On the elastic constant C33 and elastic constant C11 of crystals of three elements

The table lists elastic constant C33 and elastic constant C11 for 11 crystals of three elements, calculated with PET-OMat-S in UPET.

| crystal | structure | C33 (GPa) | C11 (GPa) |
|---|---|---|---|
| Nb2CrCo3 | P6_3/mmc | 357 | 344.8 |
| NbAl3Mo4 | P4/mmm | 304 | 311.1 |
| NiPtSi | P6_3/mmc | 188 | 302.4 |
| Co5Ni2Cu | P3m1 | 331 | 302.1 |
| Rh4PbAs | R-3m | 179 | 172.9 |
| Ni2BiAs | P-6m2 | 134 | 145.0 |
| CeGa2Co2 | I4/mmm | 138 | 128.2 |
| Ge2Pb5C3 | R3m | 53 | 71.9 |
| ScAlBi2 | R3m | 67 | 46.7 |
| HgPb3Se4 | R-3m | 66 | 25.1 |
| Cs5AgSe3 | P-62m | 18 | 20.4 |

The elastic constant C33 spans from 18 GPa for Cs5AgSe3 to 357 GPa for Nb2CrCo3. Broadly, a crystal with a higher elastic constant C11 also has a higher elastic constant C33. Compared with Co5Ni2Cu, NbAl3Mo4 has a higher elastic constant C11 (311.1 GPa, 302.1 GPa) and still a lower elastic constant C33 (304 GPa, 331 GPa). Although NiPtSi and Co5Ni2Cu nearly match in elastic constant C11 (302.4 GPa against 302.1 GPa), their elastic constants C33 are clearly apart, 188 GPa against 331 GPa. For the 3 entries that contain cobalt, the mean elastic constant C33 comes to 275 GPa, compared with 126 GPa for the rest.